Table of distance to the site's neighbours and change in volume per atom for gallium-doped crystals

Calculated values of distance to the site's neighbours and change in volume per atom for 7 gallium-doped crystals follow. All runs used MACE-MPA-0 in MACE.

| crystal | crystal structure | defect | mean distance to neighbours (Å) | change in volume (%) |
|---|---|---|---|---|
| Rb2PtC2 | P-3m1 | Ga-doped, cell of 30 atoms | 1.89 | 4.661 |
| AlBN2 | R3m | Ga-doped, cell of 28 atoms | 1.88 | 0.750 |
| K4ZnP2 | R-3m | Ga-doped, +3% biaxial strain in the (0001) plane, cell of 28 atoms | 2.19 | 0.193 |
| Al2Cu | Cmcm | Ga-doped, cell of 36 atoms | 2.78 | 0.180 |
| ZnS | P6_3mc | Ga-doped, cell of 36 atoms | 2.33 | −0.331 |
| Sc3InN | Pm-3m | Ga-doped, cell of 35 atoms | 3.13 | −0.893 |
| AgSn2 | fluorite | Ga-doped, cell of 24 atoms | 2.89 | −1.369 |

The change in volume per atom is largest for Ga-doped Rb2PtC2 (4.661 %) and smallest for Ga-doped AgSn2 (−1.369 %). Change in volume per atom and distance to the site's neighbours mostly move in opposite directions here. Compare Ga-doped Rb2PtC2 and Ga-doped AlBN2: the change in volume per atom is 4.661 % against 0.750 %, the distance to the site's neighbours 1.89 Å against 1.88 Å, so Ga-doped Rb2PtC2 combines a larger change in volume per atom with a distance to the site's neighbours that is larger.